Calculations were carried out with GPAW at the TASK level for 16 crystals of space group I-4m2. The band gaps obtained are listed below. The crystal structures had been relaxed beforehand with r2SCAN. The mean atomic mass is not a result of the calculations but follows directly from the chemical formula.

<table>
<tr><th>crystal</th><th>band gap (eV)</th><th>mean atomic mass (u)</th></tr>
<tr><td>Ga2InSb3</td><td>0.500</td><td>103</td></tr>
<tr><td>Al2InSb3</td><td>1.802</td><td>89</td></tr>
<tr><td>Cd3TeS2</td><td>1.888</td><td>88</td></tr>
<tr><td>Sc2GeTe2Se2</td><td>0.930</td><td>82</td></tr>
<tr><td>Al2InAs3</td><td>2.317</td><td>66</td></tr>
<tr><td>Zn3TeS2</td><td>2.593</td><td>65</td></tr>
<tr><td>Hf2SiGeO8</td><td>6.814</td><td>49</td></tr>
<tr><td>HfTiSi2S8</td><td>1.319</td><td>45</td></tr>
<tr><td>Al2InP3</td><td>2.494</td><td>44</td></tr>
<tr><td>LuScAs2O8</td><td>5.544</td><td>41</td></tr>
<tr><td>SiGeSn2O8</td><td>3.423</td><td>39</td></tr>
<tr><td>LaNbSi2O8</td><td>2.967</td><td>35</td></tr>
<tr><td>Zr2SiGeO8</td><td>5.965</td><td>34</td></tr>
<tr><td>YNbSi2O8</td><td>3.518</td><td>30</td></tr>
<tr><td>Ti2SiGeO8</td><td>3.410</td><td>27</td></tr>
<tr><td>ScNbSi2O8</td><td>3.780</td><td>27</td></tr>
</table>

The extremes of the band gap are given by Hf2SiGeO8 with 6.814 eV at the upper end and by Ga2InSb3 with 0.500 eV at the lower end. Crystals with a larger band gap tend to have a lower mean atomic mass. A departure from this tendency is seen for Hf2SiGeO8 and Ti2SiGeO8. Although the band gap of Hf2SiGeO8 (6.814 eV) is larger than that of Ti2SiGeO8 (3.410 eV), its mean atomic mass is higher, at 49 u against 27 u.